Using VASP 6.6.1 with PBE, the elastic constant C13, Debye temperature and elastic constant C44 were computed for 13 crystals of space group R-3 that contain oxygen. The table below summarises the results.

```
crystal    C13 (GPa)  elastic Debye temperature (K)  C44 (GPa)
W3MoO12          128                          588.1        182
Zr8O13           106                          469.7         78
CdSnO3            80                          345.5         27
MgGeO3            75                          680.5         79
MgSnO3            74                          540.6         66
MgSiO3            70                          900.7         94
Al3GaO6           69                          794.9         80
Lu2O3             61                          387.7         61
Y2ScAlO6          52                          578.5         60
TaSn2BiO6         42                          285.5         55
La2SnPbO6         37                          312.2         33
KSbO3             23                          357.8         21
KBiO3             21                          260.4         16
```

The elastic constant C13 ranged from 21 GPa for KBiO3 to 128 GPa for W3MoO12. The table showed a tendency for the elastic constant C44 to be higher in crystals where the elastic constant C13 was higher.

This tendency did not hold for CdSnO3 and Al3GaO6. Although CdSnO3 had the higher elastic constant C13 (80 GPa against 69 GPa), its elastic constant C44 of 27 GPa was lower than the 80 GPa of Al3GaO6. In the comparison of Zr8O13 with MgSiO3, the tendency did not hold either. Zr8O13 reached the higher elastic constant C13 of the two (106 GPa versus 70 GPa), yet its elastic constant C44 (78 GPa) was lower than that of MgSiO3 (94 GPa). Along the series MgSiO3 70 GPa, MgGeO3 75 GPa, MgSnO3 74 GPa, steps down the group did not all move the elastic constant C13 in the same direction. Not all of these crystals were necessarily accessible in practice. The calculations did not address this, and some structures were purely hypothetical.